The rows hold 7 crystals of three elements. Their mean nearest-neighbour distance and minimum direct gap are calculated values, obtained with PBEsol in VASP. The mean atomic masses need no calculation. The formulas fix them.

```
crystal  structure  mean nearest-neighbour distance (Å)  minimum direct gap (eV)  mean atomic mass (u)
BaTiSe3       P3m1                               2.6939                     0.62                    84
Mg2SnS3       Immm                               2.6118                     1.04                    44
In3AsP2       P3m1                               2.5594                     0.15                    80
Hf2N2O          Cc                               2.0437                     2.33                    80
In4GeO8       C2/m                               2.0086                     1.30                    51
ZrSi2C3      I-4m2                               1.9538                     0.21                    31
Na2MoO4     spinel                               1.9512                     4.45                    29
```

Where the mean nearest-neighbour distance is larger, the mean atomic mass is mostly higher too. Mg2SnS3 breaks the tendency. With 2.6118 Å, its mean nearest-neighbour distance is larger than the 2.0437 Å of Hf2N2O. Its mean atomic mass of 44 u is lower than the 80 u of Hf2N2O. BaTiSe3 has the largest mean nearest-neighbour distance in the table, 2.6939 Å. Na2MoO4 has the smallest mean nearest-neighbour distance, 1.9512 Å.